### Table of Drude plasma energy and elastic constant C12 for crystals of space group F-43m

Listed here are 12 crystals of space group F-43m with their Drude plasma energy and elastic constant C12. The values were calculated with PBE, using VASP.

\begin{tabular}{lrr}
\hline
crystal & Drude plasma energy (eV) & C12 (GPa) \\
\hline
Sc2AlAg & 2.4 & 74.3 \\
TiAlWMo & 3.5 & 186.3 \\
AlNiAgRu & 4.2 & 155.8 \\
AlNiWMo & 4.2 & 190.8 \\
AlAgRhRu & 4.2 & 162.5 \\
AlCoAgRu & 4.5 & 153.8 \\
AlCu2Ru & 4.6 & 154.9 \\
AlCuWMo & 5.3 & 185.4 \\
TaAlWMo & 5.3 & 209.9 \\
Li2GaPt & 7.2 & 74.9 \\
GaAg2Pt & 7.6 & 127.1 \\
AlNiCu2 & 7.7 & 145.9 \\
\hline
\end{tabular}

The elastic constant C12 is highest for TaAlWMo and lowest for Sc2AlAg, the two values being 209.9 GPa and 74.3 GPa. The values give no sign of a systematic link between the Drude plasma energy and the elastic constant C12. It should be borne in mind that calculations of this sort cannot establish whether all of these crystals can be made. Some exist only on paper.